The table below lists the degree of spin polarisation near the Fermi level, Fermi velocity and maximum atomic spin moment of 18 crystals that contain copper, all calculated with PBE in Quantum ESPRESSO.

```
crystal      structure  degree of spin polarisation (%)  mean Fermi velocity (×10⁵ m/s)  max. spin moment of an atom (μB)
CuClF     half-Heusler                               99                            0.80                              0.57
Ni3Cu             R-3m                               73                            2.46                              0.71
Co2NiCu         I4/mmm                               73                            2.70                              1.78
Ni2Cu        CdI2 type                               72                            2.46                              0.53
Ni2CuPt          P-6m2                               71                            2.44                              0.63
Co3Cu             R-3m                               69                            3.03                              1.75
Co2NiCu           R-3m                               69                            3.20                              1.75
Ni3Cu             Cmmm                               69                            2.73                              0.67
CoCuPt            P3m1                               63                            3.61                              1.90
AlNiCuRu         F-43m                               61                            1.94                              0.56
MnCoCuPd          Pmm2                               61                            3.03                              3.51
CoCuAg2            R3m                               61                            4.05                              1.85
CoCu2Pt           P2/m                               60                            2.84                              1.82
Al2CoCu            R3m                               50                            3.08                              1.23
MnZn2Cu         P4/mmm                               34                            5.26                              2.83
MnCu              R-3m                               32                            3.27                              2.58
MnZnAlCu          P4mm                               19                            4.64                              2.56
AlInCoCu          P4mm                                2                            5.97                              0.65
```

The maximum atomic spin moment ranges from 0.53 μB for Ni2Cu up to 3.51 μB for MnCoCuPd. Where the Fermi velocity is higher, the maximum atomic spin moment is usually larger too. For AlInCoCu and MnCoCuPd the rule breaks down. The Fermi velocity is 5.97 ×10⁵ m/s for AlInCoCu and 3.03 ×10⁵ m/s for MnCoCuPd, while the maximum atomic spin moment is 0.65 μB for AlInCoCu and 3.51 μB for MnCoCuPd, so the maximum atomic spin moment of AlInCoCu is smaller. Split the table in two: the 4 crystals that contain manganese average 2.87 μB in maximum atomic spin moment, and the rest average 1.17 μB.